**Data for crystals of three elements: shear modulus and volume per atom**

Calculations with PBEsol+D3 in SIESTA were performed for 8 crystals of three elements, and the resulting shear modulus and volume per atom are collected in the table below. The values of the mean atomic mass follow directly from the chemical formula and are not calculated results.

| crystal | structure | mean atomic mass (u) | shear modulus (GPa) | volume per atom (Å³) |
|---|---|---|---|---|
| MgSn3O4 | Amm2 | 56 | 23 | 16.9 |
| KBiO3 | R-3 | 59 | 24 | 17.3 |
| Zn4S3O | P-43m | 47 | 34 | 17.0 |
| In2TeSe | P6_3mc | 109 | 15 | 31.7 |
| Al3AsP2 | Imm2 | 36 | 43 | 21.2 |
| MgBe2As2 | P-3m1 | 38 | 42 | 15.3 |
| MgCdTe2 | R3m | 98 | 12 | 33.4 |
| AlTlSe2 | I4/mcm | 97 | 20 | 25.1 |

In this set, the shear modulus is highest for Al3AsP2 and lowest for MgCdTe2, with values of 43 GPa and 12 GPa. As a rule, the crystals with the higher shear modulus are those with the lower mean atomic mass. This does not hold for KBiO3 and MgSn3O4. The shear modulus of KBiO3 is higher (24 GPa against 23 GPa), but its mean atomic mass is higher (59 u against 56 u).